A table of density and volume per atom for crystals that contain gallium

We used VASP 6.6.1 with PBE to calculate the density and volume per atom of 9 crystals that contain gallium, and the table summarizes what came out. Unlike the other columns, the mean atomic mass comes straight from the chemical formula and was not calculated.

| crystal | structure | mean atomic mass (u) | density (g/cm³) | volume per atom (Å³) |
|---|---|---|---|---|
| TaGa3 | I4/mmm | 97.5 | 10.06 | 16.1 |
| GaSe3 | I4/mcm | 76.7 | 5.49 | 23.2 |
| Ga7As | P4/mmm | 70.4 | 6.06 | 19.3 |
| Al3GaIr | P3m1 | 68.6 | 6.82 | 16.7 |
| ScGaS | P-6m2 | 48.9 | 4.07 | 20.0 |
| Ga2PN | Pmmm | 46.1 | 4.78 | 16.0 |
| GaH | Cmcm | 35.4 | 4.76 | 12.3 |
| Al3GaIn3B3N10 | P1 | 33.4 | 4.92 | 11.3 |
| GaAlN2 | R-3m | 31.2 | 5.70 | 9.1 |

There is a general tendency for the mean atomic mass to be higher where the volume per atom is larger. ScGaS and TaGa3 go against this tendency: with a volume per atom of 20.0 Å³, ScGaS exceeds TaGa3 (16.1 Å³) in this respect, yet its mean atomic mass, 48.9 u, is lower than that of TaGa3, 97.5 u. TaGa3 and Ga2PN have nearly the same volume per atom (16.1 Å³ and 16.0 Å³), yet their mean atomic mass differs clearly, 97.5 u against 46.1 u.